**Table of elastic constant C33 and minimum optical phonon frequency for crystals that contain yttrium**

The elastic constant C33 and minimum optical phonon frequency of 15 crystals that contain yttrium were calculated with MACE-MPA-0, using MACE 0.3.16, and are collected in the table.

```
crystal            C33 (GPa)  min. optical phonon at Γ (cm⁻¹)
YAl2InN4 (P3m1)       216.35                               51
YAl2InO6 (R32)        295.37                             -111
Ba2YNbO6 (P4/mmm)     221.39                             -286
YGa4InN6 (P3m1)       237.76                               18
LiYSeO (P3m1)         204.33                               74
Y3Zn2Cu (P4/mmm)       84.31                               70
YScTi2O6 (P3m1)       224.70                               98
YSc4InN6 (P4mm)       266.51                               98
LaYSc2O6 (P3m1)       177.78                               76
YAl3Ga2N6 (P3m1)      463.86                               75
Y2AlCoO6 (P-6m2)      228.84                               79
YGa5 (P6/mmm)          62.16                              -59
Ba2YTaO6 (P4/mmm)     232.55                             -233
Y3Zn2Au (P4/mmm)       95.00                               56
YScMn2O6 (P-3m1)      229.21                              -65
```

In this table the minimum optical phonon frequency and the elastic constant C33 show no clear relation. A similar minimum optical phonon frequency need not mean a similar elastic constant C33: LiYSeO and YAl3Ga2N6 have minimum optical phonon frequencies of 74 cm⁻¹ and 75 cm⁻¹ but elastic constants C33 of 204.33 GPa and 463.86 GPa. The highest elastic constant C33 belongs to YAl3Ga2N6 (463.86 GPa) and the lowest to YGa5 (62.16 GPa). Averaged over the 4 crystals that contain aluminium, the elastic constant C33 is 301.11 GPa, against 185.06 GPa for the rest. Where a phonon frequency is listed as negative, the frequency is in fact imaginary. It follows that the structure cannot be stable in this form.